### Table of lattice parameter c, minimum direct gap and mean nearest-neighbour distance: crystals with the wurtzite structure

This table covers 7 crystals with the wurtzite structure. Their lattice parameter c, minimum direct gap and mean nearest-neighbour distance come from PBEsol+U calculations run in VASP 6.6.1.

| crystal | c (Å) | minimum direct gap (eV) | mean nearest-neighbour distance (Å) |
|---|---|---|---|
| ZnO | 5.12 | 1.465 | 1.934 |
| MgO | 5.01 | 3.366 | 1.974 |
| CuCl | 6.15 | 2.048 | 2.292 |
| LiCl | 6.17 | 5.830 | 2.358 |
| MgS | 6.42 | 3.317 | 2.444 |
| CdS | 6.72 | 1.083 | 2.526 |
| AgCl | 6.67 | 1.043 | 2.541 |

At 6.72 Å, the lattice parameter c of CdS is the largest in the set, and at 5.01 Å, that of MgO is the smallest. Where the lattice parameter c is larger, the mean nearest-neighbour distance is usually larger too. The tendency fails for ZnO and MgO. Although ZnO has the larger lattice parameter c, 5.12 Å against 5.01 Å, its mean nearest-neighbour distance of 1.934 Å is smaller than the 1.974 Å of MgO.